### Calculated mean nearest-neighbour distance, density and density of states at the Fermi level for crystals that contain manganese

Entries: 6 crystals that contain manganese. Columns: mean nearest-neighbour distance, density and density of states at the Fermi level, as calculated with LDA in Quantum ESPRESSO. Only the mean atomic mass is not computed here. It is derived from the formula.

| crystal | structure | mean nearest-neighbour distance (Å) | density (g/cm³) | mean atomic mass (u) | DOS at the Fermi level (states/eV per atom) |
|---|---|---|---|---|---|
| MnAl | CsCl type | 2.4945 | 5.69 | 41.0 | 1.1 |
| La2MnAlO6 | P4/mmm | 2.0284 | 7.12 | 45.6 | 0.3 |
| VMn | CsCl type | 2.4340 | 7.92 | 52.9 | 0.3 |
| MnNi | CsCl type | 2.4491 | 8.34 | 56.8 | 0.9 |
| Mn3Pt | P6_3/mmc | 2.3809 | 13.32 | 90.0 | 0.5 |
| MnAu | CsCl type | 2.6926 | 13.92 | 126.0 | 0.7 |

- Crystals with a larger mean nearest-neighbour distance mostly have a higher density of states at the Fermi level.
- Not every pair follows this. For VMn the mean nearest-neighbour distance is 2.4340 Å, for Mn3Pt it is 2.3809 Å, yet the density of states at the Fermi level of VMn, at 0.3 states/eV per atom, is lower than the 0.5 states/eV per atom of Mn3Pt.
- VMn and MnNi have nearly the same mean nearest-neighbour distance (2.4340 Å and 2.4491 Å), but their density of states at the Fermi level differs clearly: 0.3 states/eV per atom against 0.9 states/eV per atom.